### Computed mean nearest-neighbour distance, minimum direct gap and ionisation energy, single layers that contain tellurium

This page collects mean nearest-neighbour distance, minimum direct gap and ionisation energy for 7 single layers that contain tellurium. All values come from PBE+D3(BJ) calculations in CP2K 2026.2.

| crystal | mean nearest-neighbour distance (Å) | minimum direct gap (eV) | ionisation energy (eV) |
|---|---|---|---|
| Sb2Te3 | 3.042 | 0.962 | 5.0 |
| InTe | 2.827 | 1.611 | 5.1 |
| BiSb3Te6 | 3.037 | 0.941 | 5.1 |
| BiSb3Te2Se4 | 2.861 | 1.118 | 5.5 |
| Al8Te2Se5S | 2.460 | 1.837 | 5.6 |
| Sb2TeSe2 | 2.892 | 0.972 | 5.7 |
| In8Te2Se5S | 2.672 | 1.496 | 5.8 |

The table shows a tendency for mean nearest-neighbour distance to fall where minimum direct gap rises. One departure is seen for Sb2Te3, whose minimum direct gap of 0.962 eV is larger than the 0.941 eV of BiSb3Te6, while its mean nearest-neighbour distance of 3.042 Å is larger than the 3.037 Å of BiSb3Te6. The table places Al8Te2Se5S at one end of the minimum direct gap range, with 1.837 eV, and BiSb3Te6 at the other, with 0.941 eV.